# On the formation energy, shear modulus and elastic constant C11 of crystals of space group P3m1

Calculations with PBEsol in the unnamed code provide the formation energy, shear modulus and elastic constant C11 of the 16 crystals of space group P3m1 gathered in the table below.

| crystal | formation energy (eV/atom) | shear modulus (GPa) | C11 (GPa) |
|---|---|---|---|
| CaZnO2 | -2.0892 | 23.3 | 136.50 |
| YGaInN3 | -0.5339 | 67.9 | 296.87 |
| Ga3AsPN | -0.1723 | 44.3 | 144.73 |
| Ta2WCN2 | -0.9059 | 257.4 | 675.43 |
| Al2GaB3As6 | 0.0194 | 56.9 | 163.45 |
| In3AsPN | 0.0448 | 26.5 | 105.96 |
| ZrHf2VN4 | -1.5871 | 143.2 | 498.61 |
| Si5GeC6 | -0.1593 | 179.5 | 477.67 |
| NbMo2CN2 | -0.6357 | 215.6 | 629.92 |
| MgCdO2 | -1.7958 | 28.7 | 138.78 |
| AlGaIn4P6 | -0.2707 | 35.4 | 120.88 |
| B2AsN | 0.0901 | 113.4 | 321.20 |
| B3AsPN | -0.0684 | 108.5 | 293.40 |
| MgCdSe2 | -0.8900 | 14.5 | 70.58 |
| AlB5N6 | -1.1291 | 261.0 | 732.98 |
| Ga3AlN4 | -0.8038 | 109.6 | 352.74 |

- The shear modulus broadly follows the elastic constant C11, so that crystals whose elastic constant C11 is higher tend to have a shear modulus that is higher too.
- Compare CaZnO2 and In3AsPN. Although the elastic constant C11 of CaZnO2 is higher (136.50 GPa against 105.96 GPa), its shear modulus (23.3 GPa) is lower than the 26.5 GPa of In3AsPN.
- The 3 crystals that contain carbon have a mean elastic constant C11 of 594.34 GPa, whereas the others average 259.74 GPa.
- The elastic constants C11 range from 70.58 GPa for MgCdSe2 up to 732.98 GPa for AlB5N6.